### Results for crystals of space group C2: maximum zone-centre phonon frequency without LO shift, formation energy and minimum optical phonon frequency

For 10 crystals of space group C2, the maximum zone-centre phonon frequency without LO shift, formation energy and minimum optical phonon frequency were calculated with MACE-MPA-0 in MACE. The results are given in the following table.

```
crystal	max. phonon at Γ, no LO shift (cm⁻¹)	formation energy (eV/atom)	min. optical phonon at Γ (cm⁻¹)
Ge3Pb2C5	575	0.823	86.25
Al2Au2SeS3	389	-0.579	-37.99
Nb2S5	394	-0.665	35.62
Na4IrRuO6	474	-1.396	101.64
TiSi2CO8	1087	-2.438	72.71
Na2TaNbO6	724	-2.646	29.83
Li2TaNbO6	725	-2.708	41.07
LuInSi2O7	1076	-2.926	99.04
MgHfSi2O7	1093	-3.173	-31.56
YAlSi2O7	950	-3.186	110.55
```

The maximum zone-centre phonon frequency without LO shift tends to decrease as the formation energy increases. Crystals whose formation energy is higher mostly show a lower maximum zone-centre phonon frequency without LO shift. One exception is Ge3Pb2C5, compared with Nb2S5. Although the formation energy of Ge3Pb2C5 is higher (0.823 eV/atom against −0.665 eV/atom), its maximum zone-centre phonon frequency without LO shift (575 cm⁻¹) is higher than that of Nb2S5 (394 cm⁻¹). Separating the 7 crystals that contain oxygen from the rest gives mean formation energies of −2.639 eV/atom and −0.140 eV/atom, respectively.

The phonon frequencies below follow the usual convention, in which an imaginary frequency is reported as a negative value. Where one appears, the structure is not stable in the form considered.